### How crystals with the half-Heusler structure differ in mean nearest-neighbour distance and entropy at 298 K

Here are 12 crystals with the half-Heusler structure, with their mean nearest-neighbour distance and entropy at 298 K as calculated with PBEsol using VASP.

| crystal | mean nearest-neighbour distance (Å) | entropy at 298 K (J/(K·mol of atoms)) |
|---|---|---|
| MgAuSb | 2.793 | 39.61 |
| LuPdSb | 2.787 | 39.26 |
| LiTlGe | 2.782 | 39.15 |
| InNiBi | 2.747 | 43.71 |
| MgCuBi | 2.744 | 38.80 |
| ScPtSb | 2.733 | 34.41 |
| ZrPdSn | 2.732 | 34.07 |
| ZrRuSb | 2.715 | 36.07 |
| HfPtGe | 2.641 | 35.24 |
| LiHgP | 2.625 | 33.94 |
| MgNiAs | 2.477 | 30.55 |
| VRuSi | 2.450 | 28.26 |

As a rule, entropy at 298 K and mean nearest-neighbour distance rise together in this table. The tendency has exceptions, among them InNiBi and LuPdSb. Although the entropy at 298 K of InNiBi is higher, at 43.71 J/(K·mol of atoms) against 39.26 J/(K·mol of atoms), its mean nearest-neighbour distance is smaller: 2.747 Å against 2.787 Å.